## Computed minimum direct gaps of selected crystals of space group P3m1

For 8 crystals of space group P3m1, the table lists minimum direct gaps as calculated at the optB88-vdW level in SIESTA 5.4.2. The crystal structures were relaxed beforehand with rVV10. The mean atomic mass column comes from the formula alone, not from the calculations.

| crystal | minimum direct gap (eV) | mean atomic mass (u) |
|---|---|---|
| AlBN2 | 1.9 | 16.5 |
| Hf3TiSe3S5 | 0.3 | 81.7 |
| MgSiGe2O5 | 0.3 | 30.8 |
| InGe2SbTe5 | 0.6 | 113.3 |
| Zr3TiSe3S5 | 0.3 | 59.9 |
| WMo3Te6Se2 | 0.9 | 116.3 |
| TiSn3Se3S5 | 0.4 | 66.8 |
| MgHfGe2O5 | 1.0 | 47.6 |

The 3 crystals that contain sulfur have a mean minimum direct gap of 0.3 eV, against 0.9 eV for the others. For these crystals, mean atomic mass and minimum direct gap appear unrelated.